The maximum zone-centre phonon frequency without LO shift, formation energy and minimum optical phonon frequency of crystals that contain rhenium

Here I collect 8 crystals that contain rhenium together with their maximum zone-centre phonon frequency without LO shift, formation energy and minimum optical phonon frequency. All values come from my own PBE calculations in GPAW 26.7.0.

```
crystal  structure  max. phonon at Γ, no LO shift (cm⁻¹)  formation energy (eV/atom)  min. optical phonon at Γ (cm⁻¹)
PtRe          Pmma                                176.86                      -0.046                            73.61
AgRe          Cmmm                                177.53                       0.712                           -40.51
NbRe          Cmmm                                233.81                      -0.161                           147.95
TiRe          Cmmm                                266.25                      -0.302                           204.66
Ti2RuRe    Heusler                                283.58                      -0.533                           173.09
CsReSe4   I4_1/amd                                325.25                      -0.430                           -25.14
CsReS4    I4_1/amd                                495.91                      -0.604                           -30.20
CaReH9    P6_3/mmc                               2107.63                      -0.209                          -173.74
```

As a rough rule, the higher the formation energy, the lower the maximum zone-centre phonon frequency without LO shift, with some exceptions. Compare CaReH9 and Ti2RuRe. The formation energy is -0.209 eV/atom for CaReH9 and -0.533 eV/atom for Ti2RuRe, the maximum zone-centre phonon frequency without LO shift 2107.63 cm⁻¹ and 283.58 cm⁻¹. Here the crystal with the higher formation energy has the higher maximum zone-centre phonon frequency without LO shift, contrary to the trend. I find the highest formation energy for AgRe, at 0.712 eV/atom, and the lowest for CsReS4, at -0.604 eV/atom. I follow the usual convention here and print imaginary phonon frequencies with a minus sign. Whenever one appears, the structure in this form is not stable.